Mean nearest-neighbour distance and basal-plane Drude plasma energy computed for crystals of three elements

For 9 crystals of three elements, mean nearest-neighbour distance and basal-plane Drude plasma energy were calculated with PBEsol using the unnamed code and are tabulated below.

\begin{tabular}{lrrr}
\hline
crystal & structure & mean nearest-neighbour distance (Å) & basal-plane Drude plasma energy (eV) \\
\hline
BaAlGe & I4\_1md & 2.8333 & 3.3 \\
Hf2Al3Ni & R-3m & 2.6665 & 3.4 \\
WGeC2 & P3m1 & 1.9999 & 3.8 \\
TiCoCu2 & P4mm & 2.4494 & 4.1 \\
ZrVN & P4/nmm & 2.0878 & 5.0 \\
NiCuRu2 & P3m1 & 2.5163 & 5.8 \\
TaAl2W & P4/mmm & 2.7571 & 6.4 \\
TaW2Mo & P4mm & 2.7386 & 7.3 \\
Ga2SbP & R-3m & 2.6229 & 8.0 \\
\hline
\end{tabular}

No clear link between basal-plane Drude plasma energy and mean nearest-neighbour distance appears in these data.